## Distance to the site's neighbours and change in volume per atom of point defects in crystals that contain hafnium

Calculations with PET-OMat-S in UPET give the distance to the site's neighbours and change in volume per atom of 14 point defects in crystals that contain hafnium, collected in the table below.

```
crystal,crystal structure,defect,mean distance to neighbours (Å),change in volume (%)
HfTiIr2Si4,Pm,"Pt-doped, cell of 32 atoms",2.73,0.7
HfCo,CsCl type,"W-doped, cell of 32 atoms",2.70,-0.8
HfPbO3,R3c,"Ag-doped, cell of 30 atoms",2.69,-2.8
Hf2Ti2C3N,R-3m,16.7% P,2.63,5.4
Hf5Nb3C8,P4/mmm,6.25% P,2.39,2.9
ZrHfC2,R-3m,"B-doped, cell of 64 atoms",2.38,0.3
HfTa2Nb4N7,C2/m,"Bi-doped, cell of 42 atoms",2.38,2.4
Hf5C2N3,C2/m,10% W,2.29,-1.5
Hf2Ti3C2N3,R3m,"Zr-doped, cell of 40 atoms",2.28,0.2
HfSiO4,I4_1/amd,"Sb-doped, cell of 36 atoms",2.26,1.2
HfSnS4,I-4,"Mo-doped, cell of 30 atoms",2.26,-1.9
Hf5TiN6,P-3m1,4.17% C,2.19,0.3
Hf2Si3C5,P3m1,"B-doped, cell of 30 atoms",2.05,1.4
HfTiO4,I-4m2,"Pd-doped, cell of 30 atoms",2.04,0.6
```

Looking at distance to the site's neighbours alone, Pt-doped HfTiIr2Si4 leads with 2.73 Å, and Pd-doped HfTiO4 trails with 2.04 Å. As for change in volume per atom and distance to the site's neighbours, the table gives no sign that one tracks the other.